## Table of Poisson's ratio, Debye temperature and elastic constant C33 for crystals of two elements

The following table covers 16 crystals of two elements and gives their Poisson's ratio, Debye temperature and elastic constant C33 as calculated with PET-OMat-S in UPET.

| crystal | structure | Poisson's ratio | elastic Debye temperature (K) | C33 (GPa) |
|---|---|---|---|---|
| NiMo2 | I4/mmm | 0.395 | 311.83 | 266 |
| Co4Pt5 | I4/mmm | 0.298 | 315.24 | 241 |
| AlRh | NiAs type | 0.321 | 405.29 | 316 |
| CoAg | NiAs type | 0.346 | 292.93 | 201 |
| GdY | R-3m | 0.297 | 165.05 | 64 |
| SnO | rock salt | 0.352 | 289.66 | 136 |
| CoPt | P4/mmm | 0.232 | 348.96 | 225 |
| CrSi2 | P6_422 | 0.218 | 753.84 | 353 |
| WN | WC type | 0.337 | 450.23 | 563 |
| Cr3Ge2 | P-6m2 | 0.145 | 413.52 | 154 |
| CoRh | NiAs type | 0.195 | 437.05 | 309 |
| ZrN | NiAs type | 0.249 | 631.73 | 468 |
| WN | NiAs type | 0.348 | 437.41 | 468 |
| SiSn | R-3m | 0.312 | 237.66 | 98 |
| Hf2Pd | I4/mmm | 0.351 | 225.39 | 146 |
| TiFe3 | P4/mmm | 0.285 | 457.04 | 189 |

WN (WC type) has the highest elastic constant C33 in the table, at 563 GPa, and GdY the lowest, at 64 GPa. Crystals with a higher elastic constant C33 mostly have a higher Debye temperature as well. The trend fails for AlRh against TiFe3: AlRh leads in elastic constant C33 (316 GPa against 189 GPa), but its Debye temperature is lower (405.29 K against 457.04 K). Splitting the table, the 3 crystals that contain nitrogen give a mean elastic constant C33 of 500 GPa, the remaining ones 208 GPa.